### Density, mean nearest-neighbour distance and density of states near the Fermi level of crystals of two elements

Here we compare 10 crystals of two elements by their density, mean nearest-neighbour distance and density of states near the Fermi level. Every value comes from a PBE calculation in SIESTA 5.4.2. PBE usually gives volumes slightly larger than measured ones, and so densities that are slightly too low.

| crystal | density (g/cm³) | mean nearest-neighbour distance (Å) | DOS within 0.2 eV of the Fermi level (states/eV per atom) |
|---|---|---|---|
| CuF2 (P2_1/c) | 4.748 | 1.994 | 1.13 |
| LiZr (CsCl type) | 4.282 | 2.913 | 1.04 |
| RhS2 (Pnnm) | 5.527 | 2.377 | 0.76 |
| TiH2 (fluorite) | 3.817 | 1.917 | 0.58 |
| CaSn (Cmcm) | 4.275 | 3.119 | 0.49 |
| TaAl3 (P4/mmm) | 6.475 | 2.803 | 0.42 |
| AlCd7 (P4/mmm) | 7.855 | 3.099 | 0.34 |
| InAg3 (Cu3Au type) | 9.483 | 3.005 | 0.31 |
| ZnCu2 (I4/mmm) | 8.495 | 2.527 | 0.29 |
| BeAu (P2_13) | 13.068 | 2.450 | 0.24 |

Crystals with a higher density of states near the Fermi level mostly have a lower density. With a density of states near the Fermi level of 1.13 states/eV per atom, CuF2 outranks TiH2 at 0.58 states/eV per atom. Its density, however, comes out higher: 4.748 g/cm³ for CuF2 against 3.817 g/cm³ for TiH2. The highest density of states near the Fermi level belongs to CuF2 (1.13 states/eV per atom) and the lowest to BeAu (0.24 states/eV per atom).